Point defects in crystals that contain magnesium, calculated defect formation energy and outward shift of the neighbours

This table holds calculated defect formation energy and outward shift of the neighbours for 10 point defects in crystals that contain magnesium. The method was PBEsol, and the program was VASP.

| crystal | crystal structure | defect | defect formation energy (eV) | mean outward shift of neighbours (Å) |
|---|---|---|---|---|
| MgZnCd2S4 | P3m1 | S vacancy (next to 1 Cd and 3 Mg), cell of 31 atoms | 3.489 | −0.24 |
| MgZnSe2 | P3m1 | Mg vacancy, cell of 35 atoms | 4.739 | −0.21 |
| MgZnCdO3 | Cmc2_1 | Zn-on-Cd antisite, cell of 24 atoms | −0.790 | −0.17 |
| Mg6CuSb | Amm2 | Cu-on-Sb antisite, cell of 32 atoms | 0.944 | −0.17 |
| LaMg4Si3 | P4/mmm | Si vacancy (8-fold site), cell of 31 atoms | 1.154 | −0.09 |
| Na4MgAu | I422 | Au-on-Na antisite, cell of 24 atoms | −0.526 | −0.09 |
| Mg3CdCu8 | P-4m2 | Cu vacancy (site 1 of 2), cell of 23 atoms | 1.114 | −0.03 |
| Mg2GaNi3 | R-3m | Mg vacancy, cell of 23 atoms | 2.170 | −0.02 |
| Li11Mg | P-6m2 | Mg vacancy, cell of 47 atoms | 0.688 | −0.01 |
| MgAu | CsCl type | Mg-on-Au antisite, cell of 32 atoms | 2.166 | 0.11 |

Top of the range in defect formation energy: the Mg vacancy in MgZnSe2, 4.739 eV. Bottom: the Zn-on-Cd antisite in MgZnCdO3, −0.790 eV. The defect formation energy gives no useful guide to the outward shift of the neighbours for these crystals. Each defect is neutral. Its energy counts atoms as exchanged with the pure elements.